The table below holds calculated values of shear modulus, minimum optical phonon frequency and density for 14 crystals that contain sodium. All of them come from PET-OMAD-S runs in UPET 0.3.1.

<table>
<tr><th>crystal</th><th>shear modulus (GPa)</th><th>min. optical phonon at Γ (cm⁻¹)</th><th>density (g/cm³)</th></tr>
<tr><td>Na2Pd3Se4 (Fddd)</td><td>8.28</td><td>23</td><td>5.7</td></tr>
<tr><td>NaAuPb (Fmmm)</td><td>10.30</td><td>35</td><td>9.8</td></tr>
<tr><td>Na2Li4HgPb (P4/mmm)</td><td>9.91</td><td>40</td><td>4.9</td></tr>
<tr><td>Na2HgSnSe3S (Cm)</td><td>8.15</td><td>45</td><td>4.9</td></tr>
<tr><td>NaTlSb2Se4 (C2/m)</td><td>19.74</td><td>47</td><td>6.2</td></tr>
<tr><td>Na3SbS3 (R3c)</td><td>16.03</td><td>63</td><td>3.0</td></tr>
<tr><td>BaNaP (P-62m)</td><td>18.60</td><td>65</td><td>3.8</td></tr>
<tr><td>Na2InCuP2 (P-4m2)</td><td>21.63</td><td>75</td><td>4.1</td></tr>
<tr><td>NaBe2Ge2 (P4/nmm)</td><td>38.88</td><td>84</td><td>4.1</td></tr>
<tr><td>Na2PtS2 (Immm)</td><td>11.04</td><td>85</td><td>5.1</td></tr>
<tr><td>NaZnP (P4/nmm)</td><td>27.06</td><td>113</td><td>3.6</td></tr>
<tr><td>NaScTeS (R3m)</td><td>26.47</td><td>119</td><td>4.0</td></tr>
<tr><td>NaSrSb (half-Heusler)</td><td>10.30</td><td>125</td><td>3.6</td></tr>
<tr><td>NaSrAs (half-Heusler)</td><td>16.07</td><td>147</td><td>3.4</td></tr>
</table>

In most pairs of crystals, the one with the higher density has the lower minimum optical phonon frequency. NaScTeS and Na3SbS3 go against this tendency: NaScTeS has the higher density (4.0 g/cm³ against 3.0 g/cm³), yet its minimum optical phonon frequency is higher (119 cm⁻¹ against 63 cm⁻¹). Crystals that contain selenium (3 of them) reach a mean minimum optical phonon frequency of 38 cm⁻¹, against 86 cm⁻¹ for the rest.